This table lists 15 films with (111) faces. For each one it gives the work function and surface energy. All values were calculated with PBEsol in the unnamed code.

\begin{tabular}{lrrrr}
\hline
crystal & crystal structure & film & work function (eV) & surface energy (J/m²) \\
\hline
VIr3(111) & Cu3Au type & 11.0 Å & 5.410 & 2.9 \\
Cu3Au(111) & Cu3Au type & 6.4 Å & 5.093 & 1.5 \\
Ru(111) & fcc & 10.9 Å & 5.092 & 2.8 \\
TaCo3(111) & Cu3Au type & 8.3 Å & 5.000 & 3.1 \\
Cu(111) & fcc & 10.3 Å & 4.999 & 1.7 \\
TiCo3(111) & Cu3Au type & 6.1 Å & 4.906 & 2.7 \\
HfRh3(111) & Cu3Au type & 9.0 Å & 4.724 & 2.4 \\
Ag(111) & fcc & 7.0 Å & 4.540 & 1.0 \\
IrSn2(111) & fluorite & 11.0 Å & 4.474 & 0.9 \\
V(111) & bcc & 3.4 Å & 4.338 & 2.9 \\
YSn3(111) & Cu3Au type & 10.7 Å & 3.915 & 0.5 \\
Sc6In2O(111) & Fm-3m & 10.3 Å & 3.904 & 1.4 \\
NaPb3(111) & Cu3Au type & 14.0 Å & 3.659 & 0.4 \\
ThTl3(111) & Cu3Au type & 5.5 Å & 3.645 & 0.9 \\
Th3Na(111) & Cu3Au type & 8.6 Å & 3.570 & 1.0 \\
\hline
\end{tabular}

Which crystal has the highest surface energy? That's TaCo3(111), at 3.1 J/m². The lowest belongs to NaPb3(111), at 0.4 J/m². Put the surface energy next to the work function. Mostly, when one goes up, so does the other. Here's an exception. The surface energy of V(111), 2.9 J/m², is higher than the 1.5 J/m² of Cu3Au(111). Even so, the work function of V(111) is smaller: 4.338 eV, where Cu3Au(111) has 5.093 eV. One more case is Th3Na(111) against YSn3(111). The surface energy goes 1.0 J/m² for Th3Na(111) and 0.5 J/m² for YSn3(111). The work function goes 3.570 eV for Th3Na(111) and 3.915 eV for YSn3(111). So Th3Na(111) has the higher surface energy, but its work function is smaller.